For 9 crystals of two elements, the mean nearest-neighbour distance and density of states near the Fermi level were calculated with r2SCAN using GPAW. The results are collected in the following table.

```
crystal             mean nearest-neighbour distance (Å)  DOS within 0.2 eV of the Fermi level (states/eV per atom)
Sc2Al (P6_3/mmc)                                 2.9097                                                        1.2
NbC (Pm-3m)                                      2.1835                                                        1.0
TiAl (P4/nmm)                                    2.8320                                                        0.9
AgMo (Cmmm)                                      2.6473                                                        0.7
NiAs (NiAs type)                                 2.4309                                                        0.5
W2Mo (Cmme)                                      2.7341                                                        0.5
ScAl3 (Cu3Au type)                               2.8906                                                        0.3
ZnCu (Fd-3m)                                     2.5370                                                        0.2
LiAu5 (F-43m)                                    2.8927                                                        0.2
```

The density of states near the Fermi level and the mean nearest-neighbour distance do not appear to be related in any systematic way here. The largest mean nearest-neighbour distance in the table belongs to Sc2Al (2.9097 Å), the smallest to NbC (2.1835 Å).